**Table of work function and density of states near the Fermi level for films that contain copper**

This page collects the work function and density of states near the Fermi level of 7 films that contain copper, as calculated with AM05 in SIESTA. The crystal structures were relaxed beforehand with r2SCAN.

```
crystal,crystal structure,film,work function (eV),DOS within 0.2 eV of the Fermi level (states/eV per atom)
Mg2Cu3Si(10-10),P6_3/mmc,12.9 Å,3.522,0.29
Al3CuRu2(101),P4/mmm,11.4 Å,3.684,0.45
In4CuAg(100),I422,6.8 Å,3.927,0.44
Cu2Ag3(101),P4/nmm,11.2 Å,4.118,0.28
Cu5Pt(100),C2/m,10.5 Å,4.394,0.36
Al3CuPt(11-20),P3m1,8.4 Å,4.459,0.28
ScCu2N2Cl(11-20),P-6m2,9.5 Å,4.492,0.72
```

We see no consistent pattern between the work function and the density of states near the Fermi level among these entries. The work function ranges from 3.522 eV for Mg2Cu3Si(10-10) up to 4.492 eV for ScCu2N2Cl(11-20).